Here you will find 8 point defects in crystals that contain gallium with their maximum gap near the Fermi level and maximum atomic spin moment, each value calculated using WC as implemented in SIESTA. The crystal structures were relaxed beforehand with PBE, a different method from the one used for the values here.

```
crystal,crystal structure,defect,max. gap near the Fermi level (eV),max. spin moment of an atom (μB)
ScAlGa2O6,R3,"Mg-doped, cell of 40 atoms",3.668,0.06
La3Al2GaO9,P-3m1,"Al vacancy, cell of 44 atoms",3.031,0.38
AlGaO3,Cm,"Al vacancy (6-fold site), cell of 29 atoms",2.765,0.55
ZnGa2O4,spinel,"Zn vacancy, cell of 27 atoms",2.014,0.45
GaBiO3,R3c,16.7% N,1.993,0.45
Ga2O3,R-3c,"Ga vacancy, cell of 39 atoms",1.989,0.49
GaIn3O6,R3,"In vacancy (site 2 of 3), cell of 39 atoms",0.698,0.50
Al2Ga3InN6,P3m1,"N interstitial, cell of 37 atoms",0.422,0.58
```

At 3.668 eV, Mg-doped ScAlGa2O6 tops the table in maximum gap near the Fermi level, while the N interstitial in Al2Ga3InN6 sits at the bottom with 0.422 eV. There is a general tendency for a larger maximum atomic spin moment to go with a smaller maximum gap near the Fermi level. Do not expect it to hold for every pair. Compare the Al vacancy in AlGaO3 with GaBiO3 with 16.7% N. The maximum atomic spin moment is 0.55 μB for the Al vacancy in AlGaO3 and 0.45 μB for GaBiO3 with 16.7% N, so the Al vacancy in AlGaO3 has the larger maximum atomic spin moment. Even so, its maximum gap near the Fermi level is larger: 2.765 eV against 1.993 eV.